Maximum atomic spin moments computed for a set of crystals of space group P3m1 that contain selenium

The table lists the maximum atomic spin moments of 12 crystals of space group P3m1 that contain selenium, calculated with HSE06 in the unnamed plane-wave code. All crystal structures had previously been relaxed using PBE+D3(BJ). The mean atomic mass is given by the composition and needs no calculation.

| crystal | max. spin moment of an atom (μB) | mean atomic mass (u) |
|---|---|---|
| ReMoSeS3 | 0.48 | 76.22 |
| ReMo3Se3S5 | 0.53 | 72.61 |
| TaReSeS3 | 0.55 | 90.39 |
| Ta3VSeS7 | 1.09 | 74.77 |
| V2Se3S | 1.13 | 61.81 |
| VMoSe3S | 1.13 | 69.31 |
| VInSe2S2 | 1.17 | 64.64 |
| V2Te2SeS | 1.17 | 78.02 |
| V2TeSeS2 | 1.23 | 62.10 |
| Nb3VSe8 | 1.25 | 80.12 |
| Ta3VSe8 | 1.25 | 102.13 |
| VPtSe3S | 1.31 | 85.83 |

- Among these crystals, the maximum atomic spin moment is largest for VPtSe3S (1.31 μB) and smallest for ReMoSeS3 (0.48 μB).
- Within this table, the mean atomic mass cannot be read from the maximum atomic spin moment.
- The mean maximum atomic spin moment is 0.52 μB for the 3 crystals that contain rhenium and 1.19 μB for the others.
- With a maximum atomic spin moment of 1.23 μB, V2TeSeS2 is close to Ta3VSe8 at 1.25 μB. The mean atomic mass of V2TeSeS2, 62.10 u, differs clearly from the 102.13 u of Ta3VSe8.